## Calculated mean nearest-neighbour distance and density across crystals that contain hafnium

Calculations with PBE in CP2K supplied the mean nearest-neighbour distance and density shown here for 7 crystals that contain hafnium. Values of mean atomic mass follow from the formula alone.

```
crystal     structure  mean atomic mass (u)  mean nearest-neighbour distance (Å)  density (g/cm³)
ZrHfNb2O8        Pmm2                  48.6                               2.0566            7.251
Hf3Ru2         P6_3/m                 147.5                               2.6112           12.350
HfTiW2N4O4         Cm                  59.5                               1.9019            7.398
HfTiCu2Ge2       I4mm                  83.1                               2.6019            8.778
HfPt        CsCl type                 186.8                               2.8841           16.795
Li2HfMoO4       P-6m2                  44.0                               2.1168            7.310
MgHf2O5          Cmcm                  57.7                               2.0142            7.181
```

Among all entries, HfPt shows the highest density (16.795 g/cm³) and MgHf2O5 the lowest (7.181 g/cm³). Crystals with a higher mean atomic mass mostly have a higher density as well, though not without exceptions. MgHf2O5 and Li2HfMoO4 run against this tendency: MgHf2O5 has the higher mean atomic mass of the two (57.7 u against 44.0 u), yet its density is lower (7.181 g/cm³ against 7.310 g/cm³). Dividing mean atomic mass by volume per atom gives density. The factor 1.6605 converts u per Å³ into g/cm³. The 4 crystals that contain oxygen have a mean density of 7.285 g/cm³, the others one of 12.641 g/cm³. PBE usually gives volumes slightly larger than measured, and so densities slightly too low.